# Maximum zone-centre phonon frequency without LO shift, formation energy and elastic constant C44 for a set of crystals of two elements

The table lists the maximum zone-centre phonon frequency without LO shift, formation energy and elastic constant C44 of 17 crystals of two elements. All values were calculated with SevenNet-0 in SevenNet 0.13.0.

| crystal | structure | max. phonon at Γ, no LO shift (cm⁻¹) | formation energy (eV/atom) | C44 (GPa) |
|---|---|---|---|---|
| Hf2V | P-6m2 | 129.77 | 0.24 | 15.8 |
| Cu4Ag5 | I4/mmm | 183.64 | 0.09 | 34.9 |
| Cu3Ir | R-3m | 203.37 | 0.09 | 30.6 |
| MnNi | CsCl type | 209.44 | −0.07 | 54.7 |
| VZn3 | Cu3Au type | 215.40 | −0.04 | 56.2 |
| NiMo | P4/mmm | 219.36 | −0.06 | 78.8 |
| Co3Cu | P-6m2 | 227.04 | 0.07 | 21.1 |
| FePd | NiAs type | 235.65 | −0.06 | 42.9 |
| Nb7Pt6 | R-3m | 249.76 | −0.44 | 7.1 |
| MgAg | P3m1 | 253.30 | −0.09 | 19.4 |
| TaFe2 | cubic Laves | 268.74 | −0.26 | 49.6 |
| MnNi3 | Cu3Au type | 272.00 | −0.10 | 71.8 |
| Co5Cu | P-6m2 | 295.19 | 0.02 | 29.9 |
| TaAl12 | Im-3 | 295.57 | −0.11 | 26.4 |
| Mg3P2 | P-3m1 | 317.59 | −0.64 | 29.5 |
| Fe13Si3 | Pm-3m | 337.54 | −0.26 | 107.5 |
| NbC | rock salt | 382.60 | −0.52 | 96.6 |

At the two ends of the range of formation energy stood Hf2V with 0.24 eV/atom and Mg3P2 with −0.64 eV/atom. Where the maximum zone-centre phonon frequency without LO shift was higher, the formation energy was mostly lower. Co5Cu and MnNi did not fit this. The maximum zone-centre phonon frequency without LO shift of Co5Cu was higher (295.19 cm⁻¹ against 209.44 cm⁻¹), but its formation energy, 0.02 eV/atom, was higher than the −0.07 eV/atom of MnNi. MnNi3 compared with Nb7Pt6 is an exception too. Although the maximum zone-centre phonon frequency without LO shift of MnNi3 is higher (272.00 cm⁻¹ against 249.76 cm⁻¹), its formation energy is higher: −0.10 eV/atom against −0.44 eV/atom. The 4 crystals that contain copper averaged 0.07 eV/atom in formation energy, while all other crystals averaged −0.19 eV/atom.